This table gives minimum direct gaps for 9 crystals of three elements. The values are not measured. They were calculated with LDA, using GPAW. The structures used here are not relaxed with the same method. They were relaxed earlier with HSE06. Only the mean atomic mass does not come from the calculations. It is computed from the formula.

```
crystal,structure,minimum direct gap (eV),mean atomic mass (u)
BaGeF6,R-3m,5.77,40.49
AlB2N3,P-4m2,3.27,15.10
Ge2Bi2O7,Fd-3m,2.88,61.38
AlBiO3,Cm,2.69,56.79
ScVO4,I4_1/amd,2.58,26.65
NbTlO4,P2/c,2.38,60.21
Ba2SrS3,Immm,2.18,76.41
MgSiP2,I-42d,1.20,28.58
AlSiP3,Pnma,1.18,29.60
```

Of all crystals in the table, BaGeF6 has the largest minimum direct gap and AlSiP3 the smallest. There is no clear trend linking the mean atomic mass to the minimum direct gap in this set of crystals.